### Results for crystals of space group P3m1: formation energy, density and density of states near the Fermi level

We calculated the formation energy, density and density of states near the Fermi level of 11 crystals of space group P3m1 with PBE+D3(BJ) in VASP and give the results in the table. Mean atomic masses are given for comparison. They follow from the formula and are not an output of the calculations. These calculations say nothing about whether each crystal can be made, and some of them exist only on paper.

| crystal | mean atomic mass (u) | formation energy (eV/atom) | density (g/cm³) | DOS within 0.2 eV of the Fermi level (states/eV per atom) |
|---|---|---|---|---|
| SbPS4 | 46.8 | -0.114 | 3.85 | 0.500 |
| Ti3Se4S2 | 58.2 | -1.219 | 4.90 | 0.291 |
| TiMo2SeS5 | 53.2 | -1.033 | 4.99 | 0.197 |
| TaSbS4 | 71.8 | -0.630 | 5.72 | 0.544 |
| NbMo2Se3S3 | 68.7 | -0.888 | 6.10 | 0.284 |
| TiSnTe4 | 112.8 | -0.349 | 6.58 | 0.587 |
| HfTiPtSe6 | 99.5 | -0.923 | 7.56 | 0.227 |
| HfReTe2S2 | 114.0 | -0.551 | 8.42 | 0.763 |
| ReMoTe3S | 116.2 | -0.176 | 8.91 | 0.526 |
| ReWSe2S2 | 98.7 | -0.487 | 8.96 | 0.486 |
| TaSbF | 107.2 | -0.849 | 9.66 | 0.369 |

In most cases a crystal whose formation energy is higher than another's also has a density of states near the Fermi level that is higher. This does not hold for SbPS4 against HfReTe2S2. With -0.114 eV/atom its formation energy is higher than the -0.551 eV/atom of HfReTe2S2, but its density of states near the Fermi level is lower: 0.500 states/eV per atom compared with 0.763 states/eV per atom.

The mean density of states near the Fermi level is 0.625 states/eV per atom for the 3 crystals that contain tellurium and 0.362 states/eV per atom for those that do not. Of the crystals in the table, HfReTe2S2 has the highest density of states near the Fermi level, 0.763 states/eV per atom, and TiMo2SeS5 the lowest, 0.197 states/eV per atom.